Computed bulk modulus, shear modulus, lattice parameter c and density for a set of crystals with the hcp structure

Here you find 7 crystals with the hcp structure with their bulk modulus, shear modulus, lattice parameter c and density, each calculated with PBE in VASP 6.6.1.

\begin{tabular}{lrrrr}
\hline
crystal & bulk modulus (GPa) & shear modulus (GPa) & c (Å) & density (g/cm³) \\
\hline
Sc & 54 & 31.91 & 5.1617 & 3.029 \\
Ag & 91 & 28.17 & 4.8027 & 10.012 \\
Ti & 112 & 45.61 & 4.6411 & 4.595 \\
Ir & 347 & 145.01 & 4.4623 & 21.891 \\
Os & 408 & 259.75 & 4.3468 & 22.131 \\
Cu & 138 & 49.55 & 4.2327 & 8.790 \\
Fe & 290 & 182.39 & 3.8845 & 9.116 \\
\hline
\end{tabular}

Os has the highest density in the table, 22.131 g/cm³, and Sc has the lowest, 3.029 g/cm³. In general, a higher bulk modulus goes with a higher density in this table. The tendency breaks for Cu and Ag. With 138 GPa against 91 GPa, the bulk modulus of Cu is higher, yet its density (8.790 g/cm³) is lower than that of Ag (10.012 g/cm³).